# Point defects in crystals that contain germanium, distance to the site's neighbours and change in volume per atom

The table below gives distance to the site's neighbours and change in volume per atom for 16 point defects in crystals that contain germanium, all calculated with PET-OMat-S using UPET.

| crystal | crystal structure | defect | mean distance to neighbours (Å) | change in volume (%) |
|---|---|---|---|---|
| Si4GeSn | Cm | In-doped, cell of 36 atoms | 2.64 | 1.6 |
| Si5Ge7 | C2 | 20% Ga | 2.45 | 1.9 |
| W3Si5Ge | Cm | Ga-doped, cell of 27 atoms | 2.67 | 0.7 |
| Si2Ge | Pm | 6.25% Ga | 2.42 | 0.9 |
| Si3GeO8 | C2 | 12.5% N | 1.78 | 1.6 |
| Si4GeC5 | Cm | B-doped, cell of 30 atoms | 1.95 | 1.8 |
| Ni3PtSi3Ge | Pm | 8.33% Pd | 2.61 | 1.5 |
| Ge | diamond | P-doped, cell of 32 atoms | 2.46 | −0.4 |
| Si2GeN4 | spinel | S-doped, cell of 28 atoms | 2.18 | 4.7 |
| Mg2SiGeO6 | R3 | Sb-doped, cell of 40 atoms | 2.02 | 1.6 |
| SiGeS4 | I-4 | B-doped, cell of 30 atoms | 1.93 | −2.2 |
| Si6GeC5 | Pmm2 | 16.7% Ga | 2.01 | 2.6 |
| Cu2GeO4 | I4_1/amd | Li-doped, cell of 28 atoms | 1.98 | −2.8 |
| Si5GeN8 | R-3m | Sb-doped, cell of 56 atoms | 2.04 | 1.3 |
| WSiGe | I4mm | 20% Al | 2.69 | −0.2 |
| SiGe3 | P-6m2 | 16.7% In | 2.67 | 5.2 |

Change in volume per atom does not follow distance to the site's neighbours in any obvious way in these data. For the crystals that contain oxygen, 3 in all, the distance to the site's neighbours averages 1.93 Å. For the remaining ones it averages 2.36 Å.